The table lists the transverse speed of sound and volume per atom of 11 crystals of space group Fmm2, which we calculate with PET-MAD-S 1.6 in UPET 0.3.1.

| crystal | transverse speed of sound (km/s) | volume per atom (Å³) |
|---|---|---|
| Ta2W2CN3 | 3.4 | 10.6 |
| Ta2W2C3N | 3.5 | 10.8 |
| W2MoSi5Ge | 4.2 | 13.6 |
| TaWMoSi6 | 4.3 | 13.6 |
| Ta2W2Mo | 2.2 | 16.7 |
| ZrTa2NbSi2 | 3.2 | 16.8 |
| V3GeTe5Se | 2.6 | 21.0 |
| Zn2AlAgSe2S2 | 2.3 | 22.0 |
| Pb2SeS3 | 1.9 | 24.8 |
| Al3InSb2P2 | 2.8 | 25.9 |
| Na2HgSnTe2S2 | 1.2 | 32.4 |

TaWMoSi6 gives the highest transverse speed of sound, 4.3 km/s. At the other end, Na2HgSnTe2S2 gives 1.2 km/s. In most cases a larger volume per atom comes with a lower transverse speed of sound.

Al3InSb2P2 departs from this tendency. Its volume per atom is larger than that of Ta2W2Mo (25.9 Å³ against 16.7 Å³), but its transverse speed of sound is higher (2.8 km/s against 2.2 km/s). The mean transverse speed of sound is 1.8 km/s among the 3 crystals that contain sulfur and 3.3 km/s among the others.

Calculations of this kind leave open whether each crystal can actually be made, and some of the crystals exist only on paper.